The following table brings together 9 crystals of space group Pa-3 that contain sulfur, with density and lattice parameter a for each, as calculated with PBEsol in the program VASP 6.6.1.

<table>
<tr><th>crystal</th><th>density (g/cm³)</th><th>a (Å)</th></tr>
<tr><td>SnS2</td><td>4.86</td><td>6.3005</td></tr>
<tr><td>PdS2</td><td>5.66</td><td>5.8510</td></tr>
<tr><td>VS2</td><td>4.02</td><td>5.7502</td></tr>
<tr><td>SiS2</td><td>3.32</td><td>5.6908</td></tr>
<tr><td>RhS2</td><td>6.11</td><td>5.6638</td></tr>
<tr><td>OsS2</td><td>9.58</td><td>5.6086</td></tr>
<tr><td>NiS2</td><td>4.85</td><td>5.5207</td></tr>
<tr><td>MnS2</td><td>4.92</td><td>5.4371</td></tr>
<tr><td>CoS2</td><td>5.20</td><td>5.3972</td></tr>
</table>

The lattice parameter a and the density show no clear connection in this table. Close as SiS2 and RhS2 are in lattice parameter a (5.6908 Å and 5.6638 Å), they stand well apart in density: 3.32 g/cm³ for SiS2, 6.11 g/cm³ for RhS2. The lattice parameter a spans a range from 5.3972 Å for CoS2 up to 6.3005 Å for SnS2.